# Computed elastic constant C12, longitudinal speed of sound, formation energy and volume per atom, crystals that contain magnesium

This table holds elastic constant C12, longitudinal speed of sound, formation energy and volume per atom of 15 crystals that contain magnesium, each computed with SevenNet-l3i5 using SevenNet 0.13.0.

```
crystal,structure,C12 (GPa),longitudinal speed of sound (km/s),formation energy (eV/atom),volume per atom (Å³)
MgPtSb,half-Heusler,74,3.78,-0.718,21.42
YMg4NbO8,I-4,70,5.95,-2.642,14.69
MgZn2Se3,I-4m2,27,4.12,-0.885,24.76
MgCdPb2N4,I-4,88,4.36,0.370,16.59
MgZnCd2S4,P3m1,45,4.55,-0.856,23.90
Sr3MgO,Pm-3m,21,4.09,-1.100,31.08
MgAgF3,cubic perovskite,48,5.02,-2.536,12.67
MgRuN2,R3m,154,5.83,-0.134,12.70
Mg4TiSiO8,P3m1,70,7.29,-2.772,11.21
RbMg2BO3F2,R32,36,4.51,-2.809,18.07
Mg5Zn2O7,R-3m,95,7.62,-2.300,9.80
MgIn4CdO8,F-43m,111,5.70,-1.664,13.93
MgNi2Si,P6_3/mmc,100,5.95,-0.468,13.35
MgZnSi2O6,R3,151,8.39,-2.411,9.19
Mg4CdO5,I4/mmm,83,7.54,-2.286,10.66
```

Of all entries, MgRuN2 has the highest elastic constant C12 at 154 GPa, while Sr3MgO has the lowest at 21 GPa. As a rule, though not without exceptions, a crystal with a larger volume per atom has a lower elastic constant C12.

The comparison between MgCdPb2N4 and MgAgF3 breaks the pattern. The volume per atom is 16.59 Å³ for MgCdPb2N4 and 12.67 Å³ for MgAgF3, but the elastic constant C12 of MgCdPb2N4, 88 GPa, is higher than the 48 GPa found for MgAgF3. A similar volume per atom does not ensure a similar elastic constant C12: MgAgF3 and MgRuN2 have 12.67 Å³ and 12.70 Å³, yet 48 GPa and 154 GPa. The 3 crystals that contain silicon have a mean elastic constant C12 of 107 GPa. The others average 71 GPa.